**Crystals that contain niobium: computed density and mean nearest-neighbour distance**

Using SevenNet 0.13.0 with SevenNet-l3i5, the density and mean nearest-neighbour distance were calculated for 8 crystals that contain niobium, and the table below gives the values. The mean atomic mass in the table is not a result of the calculations but follows from the formula.

<table>
<tr><th>crystal</th><th>structure</th><th>density (g/cm³)</th><th>mean nearest-neighbour distance (Å)</th><th>mean atomic mass (u)</th></tr>
<tr><td>Nb3Sn</td><td>Pm-3n</td><td>8.701</td><td>2.7453</td><td>99</td></tr>
<tr><td>TaNbW2Mo2</td><td>Aem2</td><td>13.781</td><td>2.7295</td><td>139</td></tr>
<tr><td>BaZrNbSnO6</td><td>F-43m</td><td>6.112</td><td>2.2359</td><td>54</td></tr>
<tr><td>HfTa2Nb2N5</td><td>I4mm</td><td>11.835</td><td>2.2042</td><td>80</td></tr>
<tr><td>ZrNb2N3</td><td>C2/m</td><td>7.725</td><td>2.2040</td><td>53</td></tr>
<tr><td>NbMoCN</td><td>Pmm2</td><td>8.255</td><td>2.1569</td><td>54</td></tr>
<tr><td>Li5NbO5</td><td>C2/m</td><td>3.095</td><td>1.9882</td><td>19</td></tr>
<tr><td>K3Nb3B2O12</td><td>P31m</td><td>3.638</td><td>1.8230</td><td>30</td></tr>
</table>

A tendency can be seen for the mean nearest-neighbour distance to be larger in crystals whose mean atomic mass is higher. Against this trend, TaNbW2Mo2 has a higher mean atomic mass than Nb3Sn (139 u and 99 u), but a mean nearest-neighbour distance that is smaller, 2.7295 Å as opposed to 2.7453 Å. At one end of the range lies Nb3Sn, with a mean nearest-neighbour distance of 2.7453 Å. At the other lies K3Nb3B2O12, with 1.8230 Å.